# Results for crystals of four elements: densities of states near the Fermi level

This page collects calculated densities of states near the Fermi level for 7 crystals of four elements. The calculations used rev-vdW-DF2 as implemented in CP2K. Mean atomic masses come directly from the formulas, not from the calculations.

| crystal | DOS within 0.2 eV of the Fermi level (states/eV per atom) | mean atomic mass (u) |
|---|---|---|
| NbInSe2S2 (Pm) | 0.207 | 71.63 |
| NbSnSe2S2 (Cm) | 0.454 | 72.28 |
| GaInSbN (Pmm2) | 0.308 | 80.08 |
| NbWSe2S2 (Cm) | 0.516 | 83.13 |
| HfWSe2S2 (P3m1) | 0.160 | 97.40 |
| GeSnPbC (P3m1) | 0.307 | 102.64 |
| Pt3IrSi2Ge2 (Pm) | 0.283 | 122.36 |

At the two ends of the density of states near the Fermi level range are NbWSe2S2, with 0.516 states/eV per atom, and HfWSe2S2, with 0.160 states/eV per atom. No clear trend connects the mean atomic mass with the density of states near the Fermi level here. Averaged over the 3 crystals that contain niobium, the density of states near the Fermi level is 0.392 states/eV per atom. For the rest it is 0.265 states/eV per atom.